### A table of density and volume per atom for crystals that contain niobium

We calculated the density and volume per atom of 8 crystals that contain niobium with PBEsol, using GPAW 26.7.0. The results are shown in the table below. The mean atomic mass in the table comes from the formula of each crystal, not from the calculations.

```
crystal              density (g/cm³)  mean atomic mass (u)  volume per atom (Å³)
Ca2TiNbO6 (P4/mmm)              4.38                  31.7                  12.0
Ti6NbCo16Mo (I-42m)             8.29                  59.1                  11.8
Hf3NbO8 (Pm-3m)                 9.92                  63.0                  10.6
Ta2Nb3WC6 (C2/m)               11.45                  74.7                  10.8
Nb2Co3Ru3 (P-4m2)              10.64                  83.2                  13.0
Ti4TaNbRu6 (Amm2)              10.16                  89.3                  14.6
NbAu (P4/nmm)                  13.83                 144.9                  17.4
NbW4 (C2/m)                    17.22                 165.7                  16.0
```

The volume per atom spans a range from 10.6 Å³ for Hf3NbO8 up to 17.4 Å³ for NbAu. These are the smallest and largest values in the table. Comparing any two crystals in the table, the one with the larger volume per atom will usually have the higher mean atomic mass too. This is a general pattern rather than a rule without exceptions. One exception is given by Ca2TiNbO6 and Hf3NbO8, with values of volume per atom of 12.0 Å³ and 10.6 Å³ and values of mean atomic mass of 31.7 u and 63.0 u. Here the crystal with the larger volume per atom, Ca2TiNbO6, has the lower mean atomic mass.